Crystals that contain strontium and their calculated band gap, electronic permittivity and maximum zone-centre phonon frequency without LO shift

For 7 crystals that contain strontium, the table gives the band gap, electronic permittivity and maximum zone-centre phonon frequency without LO shift as obtained from r2SCAN calculations carried out with the unnamed code. The mean atomic mass is simply obtained from the formula, whereas the other values come from the calculations.

| crystal | mean atomic mass (u) | band gap (eV) | electronic relative permittivity | max. phonon at Γ, no LO shift (cm⁻¹) |
|---|---|---|---|---|
| Sr2HfSnO6 (Fm-3m) | 56.8 | 4.862 | 3.9 | 852 |
| BaSr3O4 (Pm-3m) | 58.0 | 2.932 | 3.6 | 304 |
| BaSrO2 (R-3m) | 64.2 | 3.030 | 3.7 | 411 |
| Sr4GeSnO8 (C2/m) | 47.8 | 3.525 | 3.7 | 787 |
| Ba2SrO3 (Cmcm) | 68.4 | 3.051 | 4.0 | 450 |
| SrHfO3 (R-3c) | 62.8 | 4.723 | 4.1 | 825 |
| Sr2MgWO6 (I4/m) | 47.9 | 3.453 | 4.1 | 853 |

The maximum zone-centre phonon frequency without LO shift ranges from 304 cm⁻¹ for BaSr3O4 to 853 cm⁻¹ for Sr2MgWO6. Crystals with a higher maximum zone-centre phonon frequency without LO shift tend to have a larger band gap as well, although the trend is not without exceptions. The trend does not hold for Sr2MgWO6 and SrHfO3. With 853 cm⁻¹, Sr2MgWO6 has the higher maximum zone-centre phonon frequency without LO shift (against 825 cm⁻¹ for SrHfO3), but its band gap is smaller: 3.453 eV against 4.723 eV. In maximum zone-centre phonon frequency without LO shift, Sr2HfSnO6 and Sr2MgWO6 hardly differ (852 cm⁻¹ against 853 cm⁻¹). In band gap, however, they are well apart, at 4.862 eV and 3.453 eV.